### Table of lattice parameter a and density for crystals of space group Pm that contain fluorine

This log entry collects the lattice parameter a and density of 19 crystals of space group Pm that contain fluorine, calculated at the PET-MAD-S 1.6 level in UPET 0.3.1.

\begin{tabular}{lrr}
\hline
crystal & a (Å) & density (g/cm³) \\
\hline
RbK3Cl2F2 & 5.92 & 2.32 \\
Mg4ClF7 & 5.40 & 2.68 \\
Rb3KCl2F2 & 6.09 & 2.74 \\
Ca4Cl5F3 & 6.90 & 2.79 \\
Ca4ClF7 & 6.14 & 2.97 \\
Ca4BrClF6 & 6.70 & 3.10 \\
Na8Tl2Br2Cl7F & 6.98 & 3.56 \\
Na8Tl2Br2Cl3F5 & 6.47 & 3.92 \\
Na8Tl2Br2ClF7 & 6.16 & 4.26 \\
Mo2Sn2N5F5 & 6.82 & 4.69 \\
Ba4ClF7 & 6.91 & 4.83 \\
La2Y2N3F3 & 6.39 & 5.45 \\
MgPd3N3F3 & 6.19 & 5.67 \\
LuSbPNF2 & 7.00 & 5.85 \\
La4HN3F2 & 6.16 & 6.09 \\
LaLuY2N3F3 & 6.08 & 6.32 \\
Lu2Y2N3F3 & 5.83 & 7.21 \\
MgPdPt2N3F3 & 6.25 & 7.87 \\
MgPt3N3F3 & 6.30 & 8.71 \\
\hline
\end{tabular}

Knowing the density of a crystal here says little about its lattice parameter a. Among the 4 crystals that contain magnesium, the mean lattice parameter a comes to 6.04 Å, while the others have a mean of 6.44 Å.